Below are the electron affinity, band gap and ionisation energy of 6 sheets that contain oxygen. They come from LAK calculations in VASP. The structures come from an earlier relaxation with rev-vdW-DF2.

```
crystal          form  electron affinity (eV)  band gap (eV)  ionisation energy (eV)
ZnPtO2   single layer                    4.67           1.19                   5.859
PbO      single layer                    1.78           2.94                   4.717
PdSeO3   single layer                    3.99           1.51                   5.499
PbC2O4   single layer                    2.63           3.51                   6.141
ScHO2    single layer                    0.86           4.61                   5.470
PbHClO       2 layers                    2.57           3.61                   6.174
```

The electron affinity ranges from 0.86 eV for ScHO2 to 4.67 eV for ZnPtO2. Crystals with a larger electron affinity tend to have a smaller band gap. Compare PbC2O4 with PbO. The electron affinity of PbC2O4 is larger, at 2.63 eV against 1.78 eV. But its band gap is larger, at 3.51 eV against 2.94 eV.